### Films that contain nitrogen: ionisation energy and electron affinity

This covers 14 films that contain nitrogen. For each one the table gives ionisation energy and electron affinity, calculated with PBE in GPAW.

```
crystal	crystal structure	film	ionisation energy (eV)	electron affinity (eV)
TaNO(001)	P2_1/c	5.1 Å	6.4	4.6
Al2Ga3N5(110)	–	8 Å, Al at the surface	5.3	3.9
Mg2SiSnN4(100)	I-4	9.5 Å	5.3	5.3
AlCuNCl(11-20)	P3m1	6.5 Å	5.2	3.8
Al2In2P3N(11-20)	–	8 Å, N at the surface	5.1	4.3
AlN(001)	rock salt	6.1 Å	4.9	1.8
MgGeN2(100)	Pna2_1	8.3 Å	4.8	3.6
MgSnN2(11-20)	P-6m2	3.7 Å	4.8	4.5
Nb3N5(001)	Cmcm	15.5 Å	4.7	3.8
YAl3N4(010)	Cm	4.9 Å	4.3	2.8
MgHfN2(110)	I-42d	5.1 Å	3.9	2.7
Sc3AlIn2N6(100)	C2/m	6.8 Å	3.8	2.4
Sc2Al2InN5(110)	C2/m	11.7 Å	3.5	2.8
YN(001)	rock salt	9.8 Å	3.2	2.9
```

If you sort by ionisation energy, the electron affinity mostly rises along with it. A higher ionisation energy tends to mean a larger electron affinity. It doesn't hold for every pair. AlN(001) has an ionisation energy of 4.9 eV and YN(001) one of 3.2 eV. Still, the electron affinity of AlN(001) (1.8 eV) is smaller than that of YN(001) (2.9 eV). Another case is AlCuNCl(11-20) against MgSnN2(11-20). With 5.2 eV against 4.8 eV, AlCuNCl(11-20) has the higher ionisation energy. Even so, its electron affinity is smaller: 3.8 eV for AlCuNCl(11-20) and 4.5 eV for MgSnN2(11-20). For electron affinity, Mg2SiSnN4(100) is at the top with 5.3 eV. AlN(001) is at the bottom with 1.8 eV.